**Computed formation energy, band gap and effective electron mass, crystals that contain calcium**

Below are 18 crystals that contain calcium with their formation energy, band gap and effective electron mass, all calculated with PBEsol using Quantum ESPRESSO. PBEsol usually gives band gaps smaller than the measured values. Calculations of this kind do not establish that all these crystals can be made, and some are known only on paper.

<table>
<tr><th>crystal</th><th>structure</th><th>formation energy (eV/atom)</th><th>band gap (eV)</th><th>electron mass (mₑ)</th></tr>
<tr><td>SrCaI2F2</td><td>R-3m</td><td>-2.7524</td><td>2.9</td><td>0.77</td></tr>
<tr><td>RbCaI3</td><td>Pnma</td><td>-1.7803</td><td>3.4</td><td>0.73</td></tr>
<tr><td>Na3CaBiSe4</td><td>P-43m</td><td>-0.8084</td><td>1.9</td><td>0.58</td></tr>
<tr><td>Ca4BrClF6</td><td>Pm</td><td>-3.5152</td><td>5.0</td><td>0.56</td></tr>
<tr><td>Sr2CaMgF8</td><td>I4/mmm</td><td>-3.7669</td><td>6.3</td><td>0.56</td></tr>
<tr><td>CaZr2PbO6</td><td>P4mm</td><td>-2.9137</td><td>2.9</td><td>0.49</td></tr>
<tr><td>CaMg2CdI2N2</td><td>Cmm2</td><td>-0.6849</td><td>1.1</td><td>0.48</td></tr>
<tr><td>CaLi2GeO4</td><td>I-42m</td><td>-2.3365</td><td>4.2</td><td>0.47</td></tr>
<tr><td>CaLi4Ta4PbO14</td><td>Cmmm</td><td>-2.6712</td><td>2.1</td><td>0.43</td></tr>
<tr><td>Ca2ZrSnO6</td><td>Pmm2</td><td>-2.7422</td><td>2.7</td><td>0.41</td></tr>
<tr><td>Ca2MgHgI2N2</td><td>Cmm2</td><td>-0.7401</td><td>0.8</td><td>0.41</td></tr>
<tr><td>Ca2SbI</td><td>R-3m</td><td>-1.3534</td><td>1.0</td><td>0.37</td></tr>
<tr><td>Ca4PdS6</td><td>R-3c</td><td>-1.5907</td><td>0.7</td><td>0.33</td></tr>
<tr><td>Ca6As3BrCl2</td><td>P31m</td><td>-1.6319</td><td>1.7</td><td>0.31</td></tr>
<tr><td>Sr2Ca2As2O</td><td>I4/mmm</td><td>-1.5960</td><td>1.1</td><td>0.29</td></tr>
<tr><td>Ca2SbBr</td><td>P-6m2</td><td>-1.3317</td><td>1.2</td><td>0.26</td></tr>
<tr><td>Ca4SbAsO</td><td>I4mm</td><td>-1.7219</td><td>1.0</td><td>0.23</td></tr>
<tr><td>Ca3SbN</td><td>Pm-3m</td><td>-1.1902</td><td>0.3</td><td>0.14</td></tr>
</table>

Crystals with a larger band gap mostly have a larger effective electron mass. CaLi2GeO4 breaks this tendency: its band gap is larger than that of Na3CaBiSe4 (4.2 eV against 1.9 eV), yet its effective electron mass is smaller (0.47 mₑ against 0.58 mₑ).

Split the table: 4 crystals contain antimony, with a mean effective electron mass of 0.25 mₑ. The others average 0.49 mₑ. The effective electron mass ranges from 0.14 mₑ for Ca3SbN to 0.77 mₑ for SrCaI2F2.